Density of states near the Fermi level and Fermi velocity of crystals of three elements

The table covers 7 crystals of three elements. Its columns give the density of states near the Fermi level and Fermi velocity, computed with PBE+D3(BJ) in Quantum ESPRESSO. The calculations used structures already relaxed with a different method, PBE. The mean atomic mass is not a calculated result. It follows directly from the formula.

| crystal | structure | DOS within 0.2 eV of the Fermi level (states/eV per atom) | mean atomic mass (u) | mean Fermi velocity (×10⁵ m/s) |
|---|---|---|---|---|
| CuBiTe2 | R3m | 0.30 | 132 | 3.3 |
| MgCuO2 | P-6m2 | 0.46 | 30 | 2.9 |
| CuBiSe2 | R3m | 0.33 | 108 | 3.2 |
| Cu2SeO | P-4m2 | 0.44 | 56 | 4.6 |
| La2CdSi | Amm2 | 1.08 | 105 | 2.0 |
| CuSbTe2 | R3m | 0.37 | 110 | 3.6 |
| CdAuSb | half-Heusler | 0.31 | 144 | 8.9 |

La2CdSi has the highest density of states near the Fermi level in the table, at 1.08 states/eV per atom. CuBiTe2 has the lowest density of states near the Fermi level, at 0.30 states/eV per atom. Crystals with a higher mean atomic mass tend to have a lower density of states near the Fermi level. The rule is not strict. Compare La2CdSi and MgCuO2. La2CdSi has the higher mean atomic mass, 105 u against 30 u. But its density of states near the Fermi level, 1.08 states/eV per atom, is higher than the 0.46 states/eV per atom of MgCuO2.